Calculated mean nearest-neighbour distance, minimum direct gap, density and formation energy of crystals that contain antimony

The table lists mean nearest-neighbour distance, minimum direct gap, density and formation energy for 9 crystals that contain antimony, all calculated with r2SCAN+rVV10 in the unnamed plane-wave code.

| crystal | structure | mean nearest-neighbour distance (Å) | minimum direct gap (eV) | density (g/cm³) | formation energy (eV/atom) |
|---|---|---|---|---|---|
| ScGe2SbS5 | P3m1 | 2.6163 | 0.9 | 4.1 | −0.802 |
| La2BeSb2Se | P-6m2 | 2.7178 | 0.9 | 4.7 | −0.837 |
| Ga2GeSb2Se7 | P3m1 | 2.6822 | 0.6 | 5.8 | −0.349 |
| Sb2TeSe2 | R-3m | 2.8771 | 0.6 | 6.1 | −0.194 |
| Al3GaInSb5 | R3m | 2.6719 | 0.5 | 4.8 | −0.208 |
| Sb4Se3S3 | P2/m | 2.7203 | 0.3 | 5.2 | −0.281 |
| Ge2BiSbTe5 | R3m | 2.9392 | 0.3 | 6.6 | −0.112 |
| GeSb2S4 | R3m | 2.6401 | 0.2 | 4.5 | −0.273 |
| BiSb5Te6Se3 | Cm | 2.9855 | 0.2 | 6.4 | −0.221 |

Of the crystals in the table, Ge2BiSbTe5 has the highest density, 6.6 g/cm³, and ScGe2SbS5 the lowest density, 4.1 g/cm³. Crystals with a larger mean nearest-neighbour distance mostly have a higher density as well, though not without exceptions. Against the trend, the density of La2BeSb2Se (4.7 g/cm³) is lower than that of Ga2GeSb2Se7 (5.8 g/cm³), even though the mean nearest-neighbour distance of La2BeSb2Se is larger, 2.7178 Å against 2.6822 Å.